Worked example: surface energy, density of states near the Fermi level, net spin moment per atom and work function of films that contain copper

For this exercise we take 10 films that contain copper and tabulate their surface energy, density of states near the Fermi level, net spin moment per atom and work function. Every value was calculated with PBE, using the unnamed code.

```
crystal,crystal structure,film,surface energy (J/m²),DOS within 0.2 eV of the Fermi level (states/eV per atom),net moment per atom (μB),work function (eV)
Ni2Cu3(10-11),R-3m,6.5 Å,1.88,0.9,0.16,4.6
Co2Ni3Cu2(11-20),R3m,5.0 Å,2.12,1.3,0.80,4.4
FeCu4(10-11),R-3m,8.8 Å,1.68,0.5,0.53,4.5
Co2Cu(100),I4/mmm,6.4 Å,2.12,0.9,1.16,4.4
CoCu3(110),Fm-3m,8.1 Å,1.48,1.1,0.40,4.7
Co9Cu(010),Amm2,18.8 Å,2.55,0.9,1.50,4.5
CoCu(100),C2/m,16.4 Å,1.71,0.9,0.81,4.8
CoCu2O3(100),Pmmn,5.7 Å,0.50,0.7,0.41,5.9
CoCuAuPt(110),Pmm2,8.9 Å,1.27,0.8,0.58,5.1
Co2CuAg(110),P4mm,3.8 Å,1.56,0.9,0.95,4.7
```

The work function and the surface energy broadly move in opposite directions: the crystals with a larger work function are, for the most part, those with a lower surface energy. Compare Ni2Cu3(10-11) with FeCu4(10-11): Ni2Cu3(10-11) has the larger work function, 4.6 eV as against 4.5 eV, and yet its surface energy (1.88 J/m²) is higher than that of FeCu4(10-11) (1.68 J/m²). Looking down the surface energy column, the values run from 0.50 J/m² for CoCu2O3(100) up to 2.55 J/m² for Co9Cu(010).